Calculated c-axis thermal expansion coefficient at 300 K and bulk modulus of crystals of two elements

The following table holds the c-axis thermal expansion coefficient at 300 K and bulk modulus of 7 crystals of two elements. The values come from calculations in VASP 6.6.1 with PBEsol.

```
crystal         c-axis thermal expansion coefficient at 300 K (×10⁻⁶/K)  bulk modulus (GPa)
TaN (I4_1md)                                                        4.0              363.10
NiIr3 (P-6m2)                                                       9.6              343.23
NbN (I4_1md)                                                        4.2              338.65
NiRu (R-3m)                                                         8.4              285.01
TiN (P6_3/mmc)                                                      5.0              240.64
ZrPd2 (I4/mmm)                                                     11.6              170.83
V2Sn (I4/mmm)                                                      10.0              161.89
```

The bulk modulus ranges from 161.89 GPa for V2Sn to 363.10 GPa for TaN. Across the table, the bulk modulus mostly decreases as the c-axis thermal expansion coefficient at 300 K increases.

The tendency does not hold for NiIr3 compared with TiN. Although the c-axis thermal expansion coefficient at 300 K of NiIr3 is larger, at 9.6 ×10⁻⁶/K against 5.0 ×10⁻⁶/K, its bulk modulus of 343.23 GPa is higher than the 240.64 GPa of TiN. A mean bulk modulus of 314.13 GPa is found for the 3 crystals that contain nitrogen, compared with 240.24 GPa for the rest.